Ran 7 crystals that contain aluminium in w2dynamics 1.1.5 on the bands of Quantum ESPRESSO 7.5 with PBEsol+DMFT. The table lists the resulting Sommerfeld coefficient, maximum lasting d-shell moment and quasiparticle mass enhancement. Crystal structures: relaxed with r2SCAN first. The values here were calculated on those. The DMFT results are for the paramagnetic state at 600 K.

```
crystal,structure,Sommerfeld coefficient γ (mJ/(K²·mol of atoms)),max. lasting moment of a d shell (μB),mass enhancement
Al2Ni2Cu3Pt3,Pm,2.7,0.44,1.8
Cr4AlGa,P4/nmm,3.1,0.30,1.3
Ti2AlW,P4_2/mmc,4.9,0.28,1.2
Nb2AlC,R-3m,1.4,0.10,1.1
AlNi,C2/m,1.0,0.05,1.2
Al2CoCu,Cmme,0.3,0.04,1.2
Al4CuMo,I4/mmm,0.4,0.00,1.0
```

The maximum lasting d-shell moment of Al2Ni2Cu3Pt3 is the largest here, 0.44 μB. That of Al4CuMo is the smallest, 0.00 μB. Sorting by maximum lasting d-shell moment roughly sorts by Sommerfeld coefficient too. A larger maximum lasting d-shell moment mostly goes with a larger Sommerfeld coefficient. Compare Al2Ni2Cu3Pt3 and Ti2AlW. Al2Ni2Cu3Pt3 has the larger maximum lasting d-shell moment, 0.44 μB against 0.28 μB. But its Sommerfeld coefficient is smaller, 2.7 mJ/(K²·mol of atoms) against 4.9 mJ/(K²·mol of atoms).